Films that contain phosphorus compared by minimum direct gap, mean nearest-neighbour distance and surface energy

This table gives the minimum direct gap, mean nearest-neighbour distance and surface energy of 8 films that contain phosphorus. The figures were calculated, using r2SCAN within VASP.

| crystal | crystal structure | film | minimum direct gap (eV) | mean nearest-neighbour distance (Å) | surface energy (J/m²) |
|---|---|---|---|---|---|
| GaP(110) | zinc blende | 7.7 Å | 2.1 | 2.330 | 0.91 |
| Ga5P4N(100) | Imm2 | 7.4 Å | 1.9 | 2.163 | 0.83 |
| Mg3P2(111) | Pn-3m | 6.9 Å | 1.8 | 2.505 | 0.49 |
| In4AsP3(010) | Cm | 10.5 Å | 1.5 | 2.543 | 0.60 |
| ZnSiAsP(010) | Cc | 11.6 Å | 1.3 | 2.296 | 0.87 |
| Sr3P4(010) | Fdd2 | 8.6 Å | 1.3 | 2.580 | 0.60 |
| In2AsP(11-20) | R3m | 6.3 Å | 1.1 | 2.562 | 0.68 |
| Ga3In2As4P(11-20) | R3m | 6.1 Å | 0.9 | 2.447 | 0.69 |

The highest surface energy in the table belongs to GaP(110), at 0.91 J/m², and the lowest to Mg3P2(111), at 0.49 J/m². As a general trend, a crystal with a larger mean nearest-neighbour distance tends to have a lower surface energy. The trend does not hold for GaP(110) and Ga5P4N(100). Although the mean nearest-neighbour distance of GaP(110) is larger (2.330 Å against 2.163 Å), its surface energy of 0.91 J/m² is higher than the 0.83 J/m² of Ga5P4N(100). Another counter-example is given by In2AsP(11-20) and Mg3P2(111). Although In2AsP(11-20) has a larger mean nearest-neighbour distance (2.562 Å, against 2.505 Å for Mg3P2(111)), its surface energy of 0.68 J/m² is higher than the 0.49 J/m² found for Mg3P2(111).